This table records the elastic constant C44 and shear modulus obtained for 12 crystals of two elements. All values were calculated with PBE in the unnamed code.

```
crystal               C44 (GPa)  shear modulus (GPa)
HfSe2 (I-42d)              6.19                 5.39
CdTe (P3_221)             16.54                15.38
La2Sn (P6_3/mmc)          21.88                17.32
Co2Si (antifluorite)      33.09                45.07
LaZn (CsCl type)          34.13                24.98
NbP (rock salt)           43.26                78.93
SrSi2 (P4_332)            44.73                30.94
Y2O3 (R-3c)               64.01                63.11
ZnO (zinc blende)         64.92                40.97
MnZn3 (Cu3Au type)        67.33                46.76
ReO3 (ReO3 type)          69.82               127.75
SiC (P6_3mc)             159.81               185.31
```

Crystals with a higher shear modulus mostly had a higher elastic constant C44 as well. NbP and ZnO did not follow this tendency. NbP had the higher shear modulus of the two (78.93 GPa against 40.97 GPa), but its elastic constant C44 of 43.26 GPa was lower than the 64.92 GPa of ZnO. The calculated shear modulus was highest for SiC (185.31 GPa) and lowest for HfSe2 (5.39 GPa).